## Table of volume per atom, formation energy, density and minimum direct gap for crystals of three elements

None of the values in this table are measured. The volume per atom, formation energy, density and minimum direct gap of these 19 crystals of three elements come from PBEsol calculations carried out in VASP.

| crystal | structure | volume per atom (Å³) | formation energy (eV/atom) | density (g/cm³) | minimum direct gap (eV) |
|---|---|---|---|---|---|
| La3LuO6 | Pm | 15.15 | -3.509 | 7.535 | 3.918 |
| ScTaO4 | P-1 | 10.82 | -3.289 | 7.416 | 3.456 |
| LiVF3 | R-3 | 10.14 | -2.640 | 3.762 | 2.063 |
| YAsO3 | R3m | 17.15 | -2.480 | 4.101 | 4.403 |
| Na2SiO3 | Cmc2_1 | 12.91 | -2.415 | 2.616 | 4.189 |
| TaAgO3 | Cmcm | 16.86 | -1.918 | 6.635 | 1.682 |
| SiSn3O8 | C2 | 12.86 | -1.883 | 5.510 | 2.048 |
| K3GaO3 | C2/m | 17.65 | -1.669 | 3.159 | 2.759 |
| Mg2SeS | P4/mmm | 18.81 | -1.356 | 3.524 | 2.214 |
| Mg7ZnSe8 | Cmmm | 20.00 | -1.149 | 4.500 | 1.202 |
| Sr6GaP5 | P6_3/mcm | 30.93 | -1.021 | 3.357 | 1.084 |
| CsGaSe3 | P2_1/c | 31.55 | -0.774 | 4.627 | 1.691 |
| CdPbS2 | Pmn2_1 | 23.62 | -0.488 | 6.744 | 1.441 |
| Cd2PbS3 | I-4m2 | 27.82 | -0.481 | 5.255 | 1.217 |
| Ta2Te2S9 | Fdd2 | 23.59 | -0.368 | 4.903 | 0.942 |
| AlGa7As8 | P3m1 | 22.72 | -0.319 | 5.090 | 0.510 |
| HgPbS2 | P-4m2 | 29.88 | -0.201 | 6.556 | 0.945 |
| In7As2P5 | C2 | 26.16 | -0.199 | 5.025 | 0.284 |
| Cu6Br3N | Fm-3m | 16.54 | 0.222 | 6.375 | 0.555 |

As a rule, the crystals with a larger minimum direct gap have a lower formation energy, though the rule is not strict. The tendency does not hold everywhere. Take Mg2SeS and TaAgO3: Mg2SeS has the larger minimum direct gap, 2.214 eV against 1.682 eV, but its formation energy of -1.356 eV/atom is higher than the -1.918 eV/atom of TaAgO3.